For 15 films that contain scandium, PBEsol calculations in Quantum ESPRESSO yield the mean nearest-neighbour distance and band gap shown in the table.

| crystal | crystal structure | film | mean nearest-neighbour distance (Å) | band gap (eV) |
|---|---|---|---|---|
| ScCd3(0001) | P6_3/mmc | 12.0 Å | 3.00 | 0.00 |
| ScRh(110) | CsCl type | 9.0 Å | 2.69 | 0.00 |
| ScVAl2(110) | Pmmm | 4.6 Å | 2.57 | 0.00 |
| Y2Sc2InN5(110) | I4mm | 7.0 Å | 2.23 | 0.91 |
| YScN2(010) | C2/m | 14.9 Å | 2.21 | 0.00 |
| ScN(001) | rock salt | 18.0 Å | 2.20 | 0.00 |
| ScInN2(100) | C2/m | 14.5 Å | 2.20 | 0.00 |
| Sc2AlIn2N5(100) | C2/m | 9.1 Å | 2.11 | 0.00 |
| Sc2CO(11-20) | P-6m2 | 5.7 Å | 2.09 | 0.31 |
| ScBS3(100) | I-4m2 | 5.1 Å | 2.07 | 0.00 |
| Sc2AlGaN4(110) | P4/mmm | 6.5 Å | 2.07 | 0.30 |
| LaYSc2O6(010) | Cm | 5.2 Å | 2.03 | 2.83 |
| Sc3AlN4(010) | C2/m | 6.2 Å | 1.98 | 0.97 |
| ScZnInO4(11-20) | R3m | 3.4 Å | 1.96 | 2.39 |
| ScGaO3(10-10) | P6_3/mmc | 5.7 Å | 1.94 | 1.41 |

The mean nearest-neighbour distance and the band gap mostly move in opposite directions across the table. Y2Sc2InN5(110) and ScBS3(100) go the other way. Y2Sc2InN5(110) has the larger mean nearest-neighbour distance, 2.23 Å against 2.07 Å, and still its band gap is larger, 0.91 eV against 0.00 eV. ScCd3(0001) tops the table in mean nearest-neighbour distance with 3.00 Å. ScGaO3(10-10) sits at the bottom with 1.94 Å. Similar mean nearest-neighbour distances, 2.07 Å for ScBS3(100) and 2.03 Å for LaYSc2O6(010), go with distinct band gaps, 0.00 eV and 2.83 eV.